# Heat capacity at 300 K, density, Grüneisen parameter and entropy at 298 K for a set of crystals that contain vanadium

Data: heat capacity at 300 K, density, Grüneisen parameter and entropy at 298 K of 12 crystals that contain vanadium, each value calculated in UPET with PET-OMAD-S.

```
crystal     structure  isobaric heat capacity at 300 K (J/(K·mol of atoms))  density (g/cm³)  Grüneisen parameter at 300 K  entropy at 298 K (J/(K·mol of atoms))
Ti2VB6           R-3m                                                  14.8             4.80                          1.26                                    9.5
ZrV2B6           R-3m                                                  15.7             5.57                          1.35                                   11.4
Nb2VB6           R-3m                                                  16.3             6.40                          1.42                                   12.8
TiVC2          P4/mmm                                                  17.6             5.50                          2.27                                   13.6
VMoC2           P-3m1                                                  18.3             7.39                          1.81                                   14.7
VInO4            Cmcm                                                  18.6             4.67                          0.56                                   19.8
LaYV2O8         I-4m2                                                  19.1             4.45                          0.42                                   21.2
VMo         CsCl type                                                  23.1             8.71                          1.63                                   27.0
Nb3VFe4Sb4      P-43m                                                  23.3             8.61                          1.89                                   28.8
VW          CsCl type                                                  23.2            13.72                          1.64                                   29.5
V3Au            Pm-3n                                                  23.7            10.47                          1.84                                   30.9
Ta3V            Fm-3m                                                  24.4            14.87                          1.78                                   40.2
```

Crystals with a higher entropy at 298 K mostly have a higher density as well. Compare LaYV2O8 with ZrV2B6: the entropy at 298 K is 21.2 J/(K·mol of atoms) and 11.4 J/(K·mol of atoms), so LaYV2O8 has the higher entropy at 298 K. The density of LaYV2O8 (4.45 g/cm³) is nevertheless lower than that of ZrV2B6 (5.57 g/cm³). The highest density belongs to Ta3V (14.87 g/cm³), the lowest density to LaYV2O8 (4.45 g/cm³).